**Crystals of space group Immm: volume per atom and density**

This table gives 15 crystals of space group Immm and their volume per atom and density. All values come from PBEsol calculations run in VASP.

| crystal | volume per atom (Å³) | density (g/cm³) |
|---|---|---|
| K | 71.1 | 0.91 |
| MgBH5 | 8.8 | 1.09 |
| Al | 16.2 | 2.77 |
| AlGa2P3 | 16.4 | 4.39 |
| MgGaF5 | 12.5 | 3.60 |
| Br | 30.8 | 4.30 |
| Ba2BiSb2 | 35.8 | 6.75 |
| Ni5Si2 | 11.1 | 7.48 |
| Sr2BiSb2 | 32.4 | 6.43 |
| Mg2BiAs2 | 22.4 | 6.04 |
| RbCl | 35.1 | 2.86 |
| Mg | 22.7 | 1.78 |
| PdGe2S3 | 18.1 | 5.32 |
| GeSn3O8 | 11.5 | 6.70 |
| LiF | 8.0 | 2.69 |

No clear link between the density and the volume per atom appears in these data. Density follows from two quantities: the mean atomic mass and the volume per atom. The first divided by the second, with u and Å³ as units, gives g/cm³ after multiplication by 1.6605. Of the crystals in the table, K has the largest volume per atom, at 71.1 Å³. LiF has the smallest, at 8.0 Å³.